Table of Young's modulus, transverse speed of sound, longitudinal speed of sound and volume per atom: crystals that contain rhodium

The table lists the Young's modulus, transverse speed of sound, longitudinal speed of sound and volume per atom of 15 crystals that contain rhodium, calculated with PET-OMat-S in UPET 0.3.1.

| crystal | Young's modulus (GPa) | transverse speed of sound (km/s) | longitudinal speed of sound (km/s) | volume per atom (Å³) |
|---|---|---|---|---|
| Rh2WMo (P4/mmm) | 360 | 3.222 | 5.81 | 14.9 |
| NbRh3 (Cu3Au type) | 343 | 3.476 | 6.12 | 14.8 |
| CoRh (P-3m1) | 294 | 3.306 | 5.91 | 12.7 |
| Al6CoRh2Ru3 (Cmmm) | 263 | 3.687 | 6.55 | 13.3 |
| TiMnRhGe (F-43m) | 262 | 3.456 | 6.17 | 13.4 |
| Nb3AlRhMo3 (Pmm2) | 236 | 3.201 | 6.03 | 16.4 |
| NiRh5 (P-6m2) | 224 | 2.685 | 5.41 | 13.7 |
| RhSi (P2_13) | 220 | 3.161 | 6.24 | 13.1 |
| PtRh7 (Fmm2) | 215 | 2.444 | 5.20 | 14.3 |
| Co4Rh (I4/m) | 209 | 2.935 | 5.13 | 11.7 |
| AlRh (NiAs type) | 174 | 2.945 | 5.74 | 14.2 |
| Al2Ni3Cu2Rh (Fmm2) | 159 | 2.751 | 5.59 | 12.2 |
| Al2RhIr (P3m1) | 142 | 2.315 | 4.81 | 14.7 |
| Al4NiCu2Rh (Pmm2) | 136 | 2.832 | 5.76 | 13.0 |
| CuAg2Rh (Cmmm) | 114 | 2.017 | 4.23 | 15.4 |

The largest volume per atom in the table belongs to Nb3AlRhMo3, at 16.4 Å³, and the smallest to Co4Rh, at 11.7 Å³. In this table, the Young's modulus and the volume per atom show no clear relation. Split by whether they contain cobalt, the crystals differ in mean volume per atom: 12.6 Å³ for those 3, 14.2 Å³ for the others.